The minimum direct gaps given here for 10 crystals that contain oxygen are results of PBE+D3(BJ) calculations run in SIESTA 5.4.2. Structure relaxation had been done separately with PBEsol. The mean atomic mass column is derived from the formula, not from the calculations.

```
crystal           mean atomic mass (u)  minimum direct gap (eV)
SiO2 (P6_222)                    20.03                     6.11
Al2O3 (C2/m)                     20.39                     4.87
Ca2Mg2OF6 (Pmmn)                 23.52                     4.77
Mg2SiO4 (P-3m1)                  20.10                     4.76
MgZnGe2O6 (R3)                   33.09                     3.14
Ga2O3 (C2/m)                     37.49                     2.23
SiGe3O8 (C2/m)                   31.16                     2.05
SiGe2SnO8 (P2/m)                 35.00                     1.58
MgZn3O4 (Amm2)                   35.56                     1.52
In2O3 (C2/m)                     55.53                     0.87
```

Most crystals with a higher mean atomic mass show a smaller minimum direct gap. Ga2O3 has a higher mean atomic mass than SiGe2SnO8, 37.49 u against 35.00 u. Its minimum direct gap is nevertheless larger, 2.23 eV against 1.58 eV. The values of minimum direct gap span from 6.11 eV for SiO2 down to 0.87 eV for In2O3. The minimum direct gap drops steadily along Al2O3 4.87 eV, Ga2O3 2.23 eV, In2O3 0.87 eV, where one element moves down its group.